Below are 10 crystals that contain phosphorus. For each one, the table gives density and band gap. The values come from WC calculations in ABINIT 10.8.3.

| crystal | density (g/cm³) | band gap (eV) |
|---|---|---|
| TaP (I4_1md) | 11.3 | 0.0 |
| TaNbP2 (Imm2) | 8.9 | 0.0 |
| NbP (rock salt) | 6.5 | 0.0 |
| BP (zinc blende) | 3.0 | 1.1 |
| AlB3P4 (P-43m) | 2.8 | 0.8 |
| AlBP2 (P-4m2) | 2.6 | 0.5 |
| B6P (R-3m) | 2.6 | 2.4 |
| Al3BP4 (P-43m) | 2.5 | 1.0 |
| MgBe2P2 (P-3m1) | 2.5 | 0.6 |
| AlP (zinc blende) | 2.4 | 1.4 |

As a rule, a larger band gap comes with a lower density. The rule is not strict. The tendency does not hold for BP and MgBe2P2. The band gap is 1.1 eV for BP and 0.6 eV for MgBe2P2. The density is 3.0 g/cm³ for BP and 2.5 g/cm³ for MgBe2P2, so higher for BP. TaP has the highest density, at 11.3 g/cm³. AlP has the lowest, at 2.4 g/cm³. Keep in mind that WC usually gives band gaps smaller than the measured values.